Density of states near the Fermi level, mean nearest-neighbour distance, maximum zone-centre phonon frequency without LO shift and minimum optical phonon frequency, computed for crystals of space group P3m1 that contain carbon

Here are 8 crystals of space group P3m1 that contain carbon, and for each one we've got the density of states near the Fermi level, mean nearest-neighbour distance, maximum zone-centre phonon frequency without LO shift and minimum optical phonon frequency, computed with PBEsol using VASP.

| crystal | DOS within 0.2 eV of the Fermi level (states/eV per atom) | mean nearest-neighbour distance (Å) | max. phonon at Γ, no LO shift (cm⁻¹) | min. optical phonon at Γ (cm⁻¹) |
|---|---|---|---|---|
| TiWC | 0.344 | 2.1038 | 688.67 | 185.8 |
| TaVC | 0.388 | 2.0787 | 668.69 | 183.9 |
| TiSiGeC | 0.139 | 2.0573 | 669.32 | 152.5 |
| TiMo3CN3 | 0.306 | 2.1450 | 696.49 | 139.2 |
| ZrWC | 0.570 | 2.1795 | 631.50 | 132.5 |
| HfWC | 0.359 | 2.1720 | 659.60 | 118.9 |
| Si2C | 0.202 | 1.9609 | 775.54 | 117.2 |
| Si7C | 0.107 | 2.1789 | 710.24 | 77.8 |

Density of states near the Fermi level and maximum zone-centre phonon frequency without LO shift mostly pull in opposite directions in this table. TiMo3CN3 and TiSiGeC don't follow the trend. The density of states near the Fermi level of TiMo3CN3 is 0.306 states/eV per atom, that of TiSiGeC 0.139 states/eV per atom, yet TiMo3CN3 has the higher maximum zone-centre phonon frequency without LO shift: 696.49 cm⁻¹ against 669.32 cm⁻¹. The range of density of states near the Fermi level runs from 0.107 states/eV per atom for Si7C up to 0.570 states/eV per atom for ZrWC. The 3 crystals that contain silicon have a mean density of states near the Fermi level of 0.149 states/eV per atom, the rest 0.393 states/eV per atom.